For 20 crystals that contain aluminium, the table gives the density of states near the Fermi level and Fermi velocity as we calculate them with PBEsol, using FLEUR MaX-R8.1.

```
crystal               DOS within 0.2 eV of the Fermi level (states/eV per atom)  mean Fermi velocity (×10⁵ m/s)
TaAlNiRu (P4mm)                                                            0.87                             3.1
HfAl (WC type)                                                             1.05                             3.8
Al2CoAg (Heusler)                                                          0.56                             5.4
Ti2AlGa (Cmmm)                                                             0.82                             3.3
HfAlNi2 (Heusler)                                                          0.71                             3.9
HfAlC2 (P4/mmm)                                                            0.59                             4.4
AlCuPt2 (I-4m2)                                                            0.37                             6.6
TmAl3 (Cu3Au type)                                                         2.64                             1.0
BaAlGe (P-6m2)                                                             0.57                             4.3
Al2Co (CdI2 type)                                                          0.62                             4.5
Al3Ag (P-6m2)                                                              0.31                            10.7
AlTlAs2 (P4/mmm)                                                           0.39                             8.5
VAl3 (I4/mmm)                                                              0.21                             2.2
Al2Au (antifluorite)                                                       0.30                            10.9
TiAlIr (I4mm)                                                              0.85                             2.4
TiAlCuAg (P4mm)                                                            0.69                             3.6
AlCuAg (Imm2)                                                              0.22                            11.0
AlP (WC type)                                                              0.31                            11.5
YAl3 (Cu3Au type)                                                          0.32                             7.8
Al3Ag (Cmmm)                                                               0.35                            11.5
```

Crystals with a higher density of states near the Fermi level mostly have a lower Fermi velocity. Al2CoAg and VAl3 go against this tendency: Al2CoAg has the higher density of states near the Fermi level (0.56 states/eV per atom against 0.21 states/eV per atom), yet its Fermi velocity is higher, 5.4 ×10⁵ m/s against 2.2 ×10⁵ m/s. Of all entries, TmAl3 shows the highest density of states near the Fermi level (2.64 states/eV per atom) and VAl3 the lowest density of states near the Fermi level (0.21 states/eV per atom).